For 19 oxygen vacancies in crystals that contain oxygen we calculated the gap between filled and empty levels and defect formation energy with PBE in VASP, and the results are in the table below.

```
crystal	crystal structure	defect	gap between filled and empty levels (eV)	defect formation energy (eV)
AlGaIn2O6	P-6m2	O vacancy (next to 1 Ga and 3 In), cell of 39 atoms	0.259	4.18
BiVO4	Pbcn	O vacancy (2-fold site), cell of 47 atoms	0.000	4.21
Y2O3	C2/m	O vacancy (site 3 of 5), cell of 29 atoms	1.032	6.39
BiSbAs2O10	P-1	O vacancy (site 2 of 5), cell of 27 atoms	0.655	1.75
In4AsPO10	P1	O vacancy (site 6 of 10), cell of 31 atoms	1.620	4.16
HfTiPb2O6	I4mm	O vacancy (next to 1 Hf), cell of 29 atoms	0.205	4.93
Si2N2O	Cmc2_1	O vacancy, cell of 29 atoms	4.391	5.49
YAlO3	R32	O vacancy (next to 2 Al and 2 Y), cell of 39 atoms	1.214	6.44
GeSnO4	I4_1md	O vacancy (next to 2 Ge and 1 Sn), cell of 35 atoms	0.621	3.70
LiAgO	P-42m	O vacancy (next to 2 Ag and 2 Li), cell of 23 atoms	1.332	2.65
Si2GeO6	C2	O vacancy (site 3 of 3), cell of 53 atoms	4.218	5.11
ZnCdO2	Cm	O vacancy (site 4 of 6), cell of 35 atoms	0.938	2.84
GeO2	P4_2/mnm	O vacancy, −2% biaxial strain in the (001) plane, cell of 23 atoms	1.187	2.04
WMoO6	P4mm	O vacancy (next to 1 Mo), cell of 31 atoms	0.000	2.87
ScAlCu2O4	P-3m1	O vacancy (next to 1 Cu and 3 Sc), cell of 31 atoms	1.136	5.39
Li2O	antifluorite	O vacancy, cell of 47 atoms	2.313	1.09
Ti2Pb4Sb2O13	Imm2	O vacancy (site 5 of 7), cell of 41 atoms	0.979	2.84
Sc2TaNbO8	P2	O vacancy (site 3 of 4), cell of 23 atoms	0.671	6.56
CaGa4O7	C2/c	O vacancy (site 3 of 4), cell of 23 atoms	2.473	4.13
```

We see no clear connection between the gap between filled and empty levels and the defect formation energy here. The defects are neutral, and their energies are for atoms exchanged with the pure elements.